# Results for crystals that contain sulfur: minimum optical phonon frequency and bulk modulus

For 7 crystals that contain sulfur, the minimum optical phonon frequency and bulk modulus were computed at the PBE level in CP2K and are listed here.

| crystal | structure | min. optical phonon at Γ (cm⁻¹) | bulk modulus (GPa) |
|---|---|---|---|
| Cd2HgSeS2 | Imm2 | 31 | 49.6 |
| MnZnSO | P3m1 | 74 | 85.7 |
| Ge2Se3S | C2 | 48 | 17.0 |
| Cd4Te2SeS | Pm | 24 | 40.6 |
| HgS | wurtzite | 25 | 49.8 |
| LiScTeS | Pmm2 | 76 | 49.7 |
| Ta2S5 | Cmmm | −99 | 77.1 |

Across the table, the bulk modulus gave no clear indication of the minimum optical phonon frequency. At the top of the range for bulk modulus was MnZnSO with 85.7 GPa. At the bottom was Ge2Se3S with 17.0 GPa. Frequencies listed as negative in the table were imaginary frequencies. Wherever one appeared, the structure was not stable in the form that was calculated.